Distance to the site's neighbours, substitution energy and change in volume per atom of cadmium-doped crystals

This entry collects calculated values of the distance to the site's neighbours, substitution energy and change in volume per atom for 17 cadmium-doped crystals. All calculations were carried out in VASP at the PBEsol level.

```
crystal       crystal structure                                                               defect  mean distance to neighbours (Å)  substitution energy (eV)  change in volume (%)
MgIn2                    I4/mmm                                           Cd-doped, cell of 27 atoms                           3.1992                       0.2                  0.20
GeSb2Te4                   R-3m                                           Cd-doped, cell of 28 atoms                           2.9933                      -0.3                 -0.64
Mg2Al5                   I4/mmm                                           Cd-doped, cell of 35 atoms                           2.9677                       0.2                  0.01
AlCuTe2                    R-3m                                           Cd-doped, cell of 28 atoms                           2.9179                      -0.4                  2.19
CaMgNi4                   F-43m                                           Cd-doped, cell of 24 atoms                           2.8983                       0.3                  0.24
AlCoAg                     P3m1                                           Cd-doped, cell of 27 atoms                           2.8511                      -0.1                  1.34
Pt3Pb                Cu3Au type                                           Cd-doped, cell of 32 atoms                           2.8379                      -0.7                 -0.87
CuAgHgGeTe4                 I-4                                           Cd-doped, cell of 40 atoms                           2.8306                      -0.4                  0.00
InAlSb2                     R3m                                           Cd-doped, cell of 28 atoms                           2.7861                       0.5                  0.64
SnP                   rock salt                                           Cd-doped, cell of 32 atoms                           2.7570                       0.2                 -0.71
AlGaIn2Sb3As               Amm2                                           Cd-doped, cell of 32 atoms                           2.7357                       0.3                  0.73
InSe                       Pnnm                                           Cd-doped, cell of 32 atoms                           2.7337                       0.7                 -2.10
Ga2AsP                     P3m1                                           Cd-doped, cell of 36 atoms                           2.5563                       1.2                  0.94
Y3InN4                     R-3m                                           Cd-doped, cell of 32 atoms                           2.4729                       5.5                 -0.35
Li2O                       R-3m  Cd-doped, +1.6% biaxial strain in the (111) plane, cell of 24 atoms                           2.2930                       4.9                 12.92
Al2GaInO6                    Cm                                           Cd-doped, cell of 30 atoms                           2.2701                       6.4                  4.70
GaN                    wurtzite                                           Cd-doped, cell of 36 atoms                           2.1729                       3.9                  1.97
```

The substitution energy and the distance to the site's neighbours tend to move in opposite directions: where the substitution energy is higher, the distance to the site's neighbours is mostly smaller. An exception is Cd-doped MgIn2 compared with Cd-doped Pt3Pb: its substitution energy is higher, 0.2 eV against -0.7 eV, yet its distance to the site's neighbours, 3.1992 Å, is larger than the 2.8379 Å of Cd-doped Pt3Pb. Averaged over the 4 crystals that contain gallium, the distance to the site's neighbours is 2.4337 Å. For the others it is 2.8107 Å. Of all entries, the distance to the site's neighbours is largest for Cd-doped MgIn2 and smallest for Cd-doped GaN, the values being 3.1992 Å and 2.1729 Å respectively.